The table below lists the elastic constant C44 and mean nearest-neighbour distance of 8 crystals with the rock-salt structure, calculated with r2SCAN+D3(BJ) in VASP.

```
crystal  C44 (GPa)  mean nearest-neighbour distance (Å)
SrSe          23.0                               3.1200
SrS           27.5                               3.0070
MgO          161.3                               2.0870
SnSb          19.7                               3.0477
SrO           55.4                               2.5746
CaO           78.9                               2.3939
SnAs          28.3                               2.8544
SrTe          16.3                               3.3341
```

The highest elastic constant C44 belongs to MgO (161.3 GPa), the lowest to SrTe (16.3 GPa). In most cases, a crystal with a larger mean nearest-neighbour distance than another has the lower elastic constant C44 of the two. Against this tendency, the elastic constant C44 of SrSe is higher than that of SnSb, 23.0 GPa as opposed to 19.7 GPa, even though SrSe has the larger mean nearest-neighbour distance of the two (3.1200 Å as opposed to 3.0477 Å). Separating the 3 crystals that contain oxygen from the rest gives mean elastic constant C44 values of 98.5 GPa and 23.0 GPa respectively.